# Fermi velocity, mean nearest-neighbour distance, formation energy and band gap for a set of crystals with the zinc-blende structure

Below are the Fermi velocity, mean nearest-neighbour distance, formation energy and band gap of 6 crystals with the zinc-blende structure, all calculated in ABINIT 10.8.3 at the PBEsol level.

<table>
<tr><th>crystal</th><th>mean Fermi velocity (×10⁵ m/s)</th><th>mean nearest-neighbour distance (Å)</th><th>formation energy (eV/atom)</th><th>band gap (eV)</th></tr>
<tr><td>CoSi</td><td>5.82</td><td>2.178</td><td>0.39</td><td>0.00</td></tr>
<tr><td>TaN</td><td>4.10</td><td>2.040</td><td>-0.84</td><td>0.00</td></tr>
<tr><td>VN</td><td>2.41</td><td>1.898</td><td>-1.01</td><td>0.00</td></tr>
<tr><td>TiSb</td><td>2.08</td><td>2.674</td><td>0.31</td><td>0.00</td></tr>
<tr><td>LiO</td><td>1.67</td><td>1.893</td><td>-0.70</td><td>0.00</td></tr>
<tr><td>MnN</td><td>1.43</td><td>1.820</td><td>-0.48</td><td>0.00</td></tr>
</table>

Broadly, Fermi velocity and mean nearest-neighbour distance rise together, so a higher Fermi velocity usually means a larger mean nearest-neighbour distance. Compare TaN and TiSb: the Fermi velocity is 4.10 ×10⁵ m/s against 2.08 ×10⁵ m/s, so higher for TaN, but the mean nearest-neighbour distance of TaN, 2.040 Å, is smaller than the 2.674 Å of TiSb. TiSb has the largest mean nearest-neighbour distance in the table, 2.674 Å, and MnN the smallest, 1.820 Å.